Below are minimum direct gap, volume per atom and density of 8 crystals that contain antimony, calculated with PBE+D3 using SIESTA. Mean atomic masses come straight from the formulas, not from the calculations.

```
crystal      structure  minimum direct gap (eV)  volume per atom (Å³)  mean atomic mass (u)  density (g/cm³)
Sb2S3             R-3m                     0.21                  24.6                    68            4.587
Sb4SeS5             Cm                     0.24                  25.4                    73            4.749
LiZnSb          P6_3mc                     0.26                  20.4                    65            5.263
BiSb3Te2Se4         Pm                     0.32                  30.1                   115            6.319
Ga3SbP2          I-4m2                     0.46                  23.5                    65            4.617
GaAlSb2          P-4m2                     0.49                  29.8                    85            4.739
BaMg2Sb2         P-3m1                     1.54                  32.2                    86            4.429
LaSbO4            Pbcn                     2.69                  15.7                    54            5.734
```

As a rule, the entries with a larger volume per atom are also those with a higher mean atomic mass. The trend does not hold for BaMg2Sb2 and BiSb3Te2Se4. Although the volume per atom of BaMg2Sb2 is larger (32.2 Å³ versus 30.1 Å³), its mean atomic mass is lower (86 u versus 115 u).